**Minimum direct gaps for a set of crystals of three elements**

Calculations with HSE06+D4 in the unnamed plane-wave code were carried out for 8 crystals of three elements. The table gives the resulting minimum direct gaps. Prior to these calculations, all structures had been relaxed using r2SCAN. The mean atomic mass listed in the table is not a calculated result. It follows directly from the chemical formula.

| crystal | minimum direct gap (eV) | mean atomic mass (u) |
|---|---|---|
| Mg6ZnO7 (R-3m) | 5.406 | 23.1 |
| K3Li3Bi2 (P-6m2) | 0.624 | 69.5 |
| Ga2In3As5 (R3m) | 0.398 | 85.9 |
| LiCuCl2 (R-3m) | 4.157 | 35.3 |
| K3Na3Bi2 (P-6m2) | 0.339 | 75.5 |
| LiAgCl2 (R-3m) | 4.511 | 46.4 |
| LiAuCl2 (R-3m) | 2.929 | 68.7 |
| Mg3Zn2O5 (C2/m) | 5.212 | 28.4 |

On the whole, the minimum direct gap is smaller where the mean atomic mass is higher, though the tendency is not strict. Comparing Ga2In3As5 with K3Na3Bi2 gives a counterexample. The mean atomic mass is higher for Ga2In3As5 (85.9 u against 75.5 u), while the minimum direct gap is larger (0.398 eV against 0.339 eV).

With values of 69.5 u and 68.7 u, K3Li3Bi2 and LiAuCl2 hardly differ in mean atomic mass. Their minimum direct gap, however, is 0.624 eV and 2.929 eV respectively. Mg6ZnO7 shows the largest minimum direct gap, 5.406 eV, whereas K3Na3Bi2 shows the smallest, 0.339 eV.